Calculations with HSE06+D3(BJ) in the unnamed plane-wave code provided the mean nearest-neighbour distance and minimum direct gap of 17 crystals of two elements, which are summarized in the table below.

```json
[
  {"crystal": "In2Se3 (Cmc2_1)", "mean nearest-neighbour distance (Å)": 2.59, "minimum direct gap (eV)": 1.56},
  {"crystal": "SnS2 (P6_3/mmc)", "mean nearest-neighbour distance (Å)": 2.58, "minimum direct gap (eV)": 1.05},
  {"crystal": "SnS2 (R-3m)", "mean nearest-neighbour distance (Å)": 2.55, "minimum direct gap (eV)": 2.53},
  {"crystal": "HgSe (P3_221)", "mean nearest-neighbour distance (Å)": 2.52, "minimum direct gap (eV)": 1.33},
  {"crystal": "PdSe2 (Fd-3m)", "mean nearest-neighbour distance (Å)": 2.47, "minimum direct gap (eV)": 0.94},
  {"crystal": "In2S3 (Cmc2_1)", "mean nearest-neighbour distance (Å)": 2.46, "minimum direct gap (eV)": 2.41},
  {"crystal": "GaSe (C2/m)", "mean nearest-neighbour distance (Å)": 2.43, "minimum direct gap (eV)": 2.10},
  {"crystal": "GaS (C2/m)", "mean nearest-neighbour distance (Å)": 2.32, "minimum direct gap (eV)": 2.68},
  {"crystal": "SiS2 (CdI2 type)", "mean nearest-neighbour distance (Å)": 2.28, "minimum direct gap (eV)": 2.89},
  {"crystal": "ZrO2 (R-3m)", "mean nearest-neighbour distance (Å)": 2.10, "minimum direct gap (eV)": 5.79},
  {"crystal": "In2O3 (Cmc2_1)", "mean nearest-neighbour distance (Å)": 2.09, "minimum direct gap (eV)": 2.43},
  {"crystal": "V2O5 (P2_1/m)", "mean nearest-neighbour distance (Å)": 1.67, "minimum direct gap (eV)": 3.34},
  {"crystal": "SeO2 (Aea2)", "mean nearest-neighbour distance (Å)": 1.61, "minimum direct gap (eV)": 3.58},
  {"crystal": "SO2 (Aea2)", "mean nearest-neighbour distance (Å)": 1.43, "minimum direct gap (eV)": 5.03},
  {"crystal": "C5F4 (P2_1/c)", "mean nearest-neighbour distance (Å)": 1.33, "minimum direct gap (eV)": 4.07},
  {"crystal": "HC2 (P2_1/c)", "mean nearest-neighbour distance (Å)": 1.19, "minimum direct gap (eV)": 3.19},
  {"crystal": "H5C7 (P2_1)", "mean nearest-neighbour distance (Å)": 1.14, "minimum direct gap (eV)": 3.67}
]
```

The mean nearest-neighbour distance and the minimum direct gap tend to move in opposite directions: a larger mean nearest-neighbour distance usually comes with a smaller minimum direct gap. Not every pair follows the rule. For ZrO2 the mean nearest-neighbour distance is 2.10 Å and for HC2 it is 1.19 Å, yet the minimum direct gap of ZrO2 (5.79 eV) is larger than that of HC2 (3.19 eV). Among these crystals, In2Se3 has the largest mean nearest-neighbour distance (2.59 Å), while H5C7 has the smallest (1.14 Å). Although ZrO2 and In2O3 are very close in mean nearest-neighbour distance, at 2.10 Å and 2.09 Å, their values of the minimum direct gap, 5.79 eV and 2.43 eV, are clearly apart. For In2O3 2.09 Å, In2S3 2.46 Å, In2Se3 2.59 Å, where a single element is exchanged for heavier members of its group, each step raises the mean nearest-neighbour distance.